**Computed density and volume per atom for crystals that contain yttrium**

We calculated the density and volume per atom of 10 crystals that contain yttrium with PBE in VASP and list the results below. The mean atomic mass is not a calculated result but follows directly from the chemical formula. Because PBE usually overestimates volumes slightly, the resulting densities are slightly low.

```
crystal      structure  density (g/cm³)  volume per atom (Å³)  mean atomic mass (u)
Y3ScZrHfO10         Cm             5.04                  15.3                  46.3
Ce2LuYO6            Pm             7.30                  14.6                  64.0
YAlO3              R-3             4.72                  11.5                  32.8
La2YAl3O9         Cmmm             6.07                  10.8                  39.4
YMn6Ge2Sn4      P6/mmm             8.01                  16.6                  79.9
LuY3O6              R3             6.18                  14.5                  53.8
YScBi2O6          P3m1             7.57                  14.2                  64.8
Y2BiO2          I4/mmm             6.78                  20.5                  83.8
Y2TaNbO8            P1             6.58                  12.2                  48.3
Y2ScAl2N5         C2/m             4.76                  12.1                  34.7
```

Ordered by mean atomic mass, the crystals fall roughly into the same order of volume per atom. One departure from this trend concerns YScBi2O6 and Y3ScZrHfO10. Although the mean atomic mass of YScBi2O6 is higher (64.8 u versus 46.3 u), its volume per atom is smaller (14.2 Å³ versus 15.3 Å³).